The table lists 8 crystals of space group Cm together with their Young's modulus and density, calculated with GFN1-xTB in tblite.

| crystal | Young's modulus (GPa) | density (g/cm³) |
|---|---|---|
| Al2Ga3As4P | 79.97 | 4.33 |
| Al5As2P3 | 88.95 | 2.93 |
| Ge7Sn | 76.47 | 5.17 |
| In5BP6 | 77.62 | 4.53 |
| Si2Ge5Sn5 | 63.26 | 5.19 |
| Si3GeSn4 | 54.57 | 4.78 |
| AlGa2As2P | 81.77 | 4.23 |
| Si5Sn2Pb | 55.42 | 4.72 |

The highest Young's modulus in the table belongs to Al5As2P3, with 88.95 GPa, and the lowest to Si3GeSn4, with 54.57 GPa. A higher density goes, as a rule, with a lower Young's modulus. The tendency does not hold for Ge7Sn and Si5Sn2Pb. With a density of 5.17 g/cm³, Ge7Sn exceeds Si5Sn2Pb (4.72 g/cm³), but the Young's modulus of Ge7Sn, 76.47 GPa, is higher than that of Si5Sn2Pb, 55.42 GPa. Averaged over the 3 crystals that contain silicon, the Young's modulus is 57.75 GPa, compared with 80.96 GPa for the others.